In the following table, 6 crystals that contain lead are compared by their band gaps, as calculated with rev-vdW-DF2 in CP2K 2026.2. Structural relaxation preceded the calculations and was carried out with r2SCAN+rVV10. The mean atomic mass is not a calculated result but follows directly from the chemical formula.

| crystal | band gap (eV) | mean atomic mass (u) |
|---|---|---|
| SnPbH4 (P4/nmm) | 0.000 | 54.99 |
| SnPbF4 (P4/nmm) | 3.399 | 66.98 |
| PbHCl2 (P2_1/c) | 0.786 | 69.78 |
| SnPbCl4 (P4/nmm) | 1.825 | 77.95 |
| WPbSe2S2 (P3m1) | 0.000 | 102.18 |
| SnPbBr4 (P4/nmm) | 1.150 | 107.59 |

A trend linking the mean atomic mass to the band gap cannot be discerned among these values. In the series SnPbF4 3.399 eV, SnPbCl4 1.825 eV, SnPbBr4 1.150 eV, where one element is replaced by the next one down in the same group, the band gap falls at each step.